**Calculated values: isotopically pure lattice thermal conductivity at 300 K, mean nearest-neighbour distance and minimum optical phonon frequency of crystals that contain nitrogen**

The following 6 crystals that contain nitrogen are shown with isotopically pure lattice thermal conductivity at 300 K, mean nearest-neighbour distance and minimum optical phonon frequency. The calculations used PBEsol and were run in the unnamed plane-wave code.

```
crystal	structure	lattice thermal conductivity at 300 K, single isotopes (W/(m K))	mean nearest-neighbour distance (Å)	min. optical phonon at Γ (cm⁻¹)
AlGaIn2N4	R3m	65.2	1.9718	64.7
Al2In3N5	R3m	47.0	2.0053	56.1
Al3InN4	Amm2	80.3	1.9206	129.7
GaN	R3m	209.6	1.9469	87.0
HfGe2N4	R3m	4.7	1.9761	86.7
Al2Ga3N5	Imm2	95.8	1.9120	131.0
```

The minimum optical phonon frequency ranges from 56.1 cm⁻¹ for Al2In3N5 to 131.0 cm⁻¹ for Al2Ga3N5. In general, the higher the minimum optical phonon frequency, the smaller the mean nearest-neighbour distance. Not every pair fits. For HfGe2N4 the minimum optical phonon frequency is 86.7 cm⁻¹, for AlGaIn2N4 it is 64.7 cm⁻¹, so HfGe2N4 has the higher minimum optical phonon frequency. Its mean nearest-neighbour distance, 1.9761 Å, is still larger than that of AlGaIn2N4, 1.9718 Å.